This table covers 11 crystals that contain silicon. Their densities of states near the Fermi level were calculated in VASP at the r2SCAN level. All crystal structures used here come from an earlier relaxation with PBEsol. No calculation is needed for the mean atomic mass, which the formula fixes.

```
crystal         structure  DOS within 0.2 eV of the Fermi level (states/eV per atom)  mean atomic mass (u)
NbPtSi       half-Heusler                                                       1.30                105.36
ZrPt3Si3Ge             Pm                                                       0.41                104.17
Hf3Co3Si2Ge           P-6                                                       0.49                 93.45
ZrTa2NbSi4           Pmmm                                                       0.40                 82.30
BaNi4Si2Pb          P-6m2                                                       0.66                 79.43
Ti2Ta2Si3Ge            Pm                                                       0.39                 76.81
SrCd2Si2           I4/mmm                                                       0.22                 73.72
Y2SiGe               Amm2                                                       0.44                 69.63
HfTi3Si2Ge2            Pm                                                       0.26                 65.44
TiSi2SnC2            Imm2                                                       0.36                 41.13
Si5C3                  Cm                                                       0.11                 22.06
```

Of all entries, NbPtSi has the highest density of states near the Fermi level, at 1.30 states/eV per atom, and Si5C3 the lowest, at 0.11 states/eV per atom. On the whole, entries whose mean atomic mass is higher also show a higher density of states near the Fermi level.

ZrPt3Si3Ge runs against this trend: its mean atomic mass is higher than that of BaNi4Si2Pb (104.17 u against 79.43 u), yet its density of states near the Fermi level, at 0.41 states/eV per atom, is lower than the 0.66 states/eV per atom of BaNi4Si2Pb. With almost equal mean atomic masses, 105.36 u for NbPtSi and 104.17 u for ZrPt3Si3Ge, the two still differ clearly in density of states near the Fermi level: 1.30 states/eV per atom against 0.41 states/eV per atom.